# Crystals that contain vanadium: formation energy and volume per atom

We used VASP with optPBE-vdW to calculate the formation energy and volume per atom of 8 crystals that contain vanadium. The table shows the values. The mean atomic mass is not a calculated result. It follows from the formula.

| crystal | structure | mean atomic mass (u) | formation energy (eV/atom) | volume per atom (Å³) |
|---|---|---|---|---|
| VMoGe4 | Cmmm | 72.90 | -0.060 | 15.4 |
| VCdO3 | I4/mcm | 42.27 | -1.997 | 11.0 |
| VMoGe4 | Cmme | 72.90 | -0.064 | 15.3 |
| Ta3VN2 | P3m1 | 103.63 | -0.864 | 13.0 |
| TiVN2 | R-3m | 31.71 | -1.498 | 9.2 |
| VGe2 | I4/mmm | 65.40 | -0.057 | 15.1 |
| ZrVW2N2 | Amm2 | 89.64 | -0.577 | 13.0 |
| Ti2VSi4Ge2 | C222 | 44.92 | -0.343 | 14.6 |

Where the volume per atom is larger, the formation energy is usually higher too. The tendency does not hold for VMoGe4 (Cmmm) and VGe2. Although the volume per atom of VMoGe4 (Cmmm) is larger (15.4 Å³ against 15.1 Å³), its formation energy is lower (-0.060 eV/atom against -0.057 eV/atom).